# Lattice parameter c, mean nearest-neighbour distance and density computed for crystals of the NiAs type

For 14 crystals of the NiAs type, the lattice parameter c, mean nearest-neighbour distance and density were calculated at the PET-OMAD-S level using UPET. The results are collected in the following table.

```
crystal   c (Å)  mean nearest-neighbour distance (Å)  density (g/cm³)
PbTe     7.7947                               3.2416            8.180
YTe      7.7270                               3.0595            6.363
PbS      7.2440                               2.9700            7.619
GeSn     6.9643                               2.8714            6.736
LuS      6.8557                               2.6945            8.930
TiSe     6.7607                               2.5707            6.392
LiBr     6.3456                               2.7027            3.654
LiCl     5.9731                               2.5308            2.173
YN       5.9326                               2.4492            5.837
ZnS      5.7957                               2.5205            5.052
PdS      5.6132                               2.5021            7.349
AgSn     5.5152                               2.8086            8.367
LiAs     4.6902                               2.4578            4.264
RhB      4.1115                               2.1194            9.532
```

Knowing the mean nearest-neighbour distance of a crystal in this table says little about its density. The mean density is 3.364 g/cm³ over the 3 crystals that contain lithium and 7.305 g/cm³ over the rest. The mean nearest-neighbour distance hardly separates PdS (2.5021 Å) from LiAs (2.4578 Å). The density does: 7.349 g/cm³ against 4.264 g/cm³. Of all entries, RhB has the highest density (9.532 g/cm³) and LiCl the lowest (2.173 g/cm³).